### Crystals of four elements: calculated effective electron mass and formation energy

Using VASP with GAM, I calculated the effective electron mass and formation energy of 6 crystals of four elements, as listed below. Unlike the other columns, the mean atomic mass came from the formula alone.

```
crystal	structure	electron mass (mₑ)	formation energy (eV/atom)	mean atomic mass (u)
Cd2Ge2AsP3	C2	0.1	-0.0173	67.2
Sc2Ga3InN6	P-3m1	0.4	-0.1341	41.5
Sc2Al3InN6	P-3m1	0.5	-0.3917	30.8
Y3Sc2InN6	P-3m1	0.3	-0.8287	46.3
Ca2Mg4TeS5	C2/m	0.5	-1.0789	38.8
BaCaSnO4	Cmc2_1	0.4	-2.0667	51.4
```

The effective electron mass and the mean atomic mass tended to move in opposite directions: where the effective electron mass was larger, the mean atomic mass was mostly lower. This did not hold for BaCaSnO4 compared with Y3Sc2InN6. With a larger effective electron mass of 0.4 mₑ against 0.3 mₑ, BaCaSnO4 still had a higher mean atomic mass, 51.4 u against 46.3 u.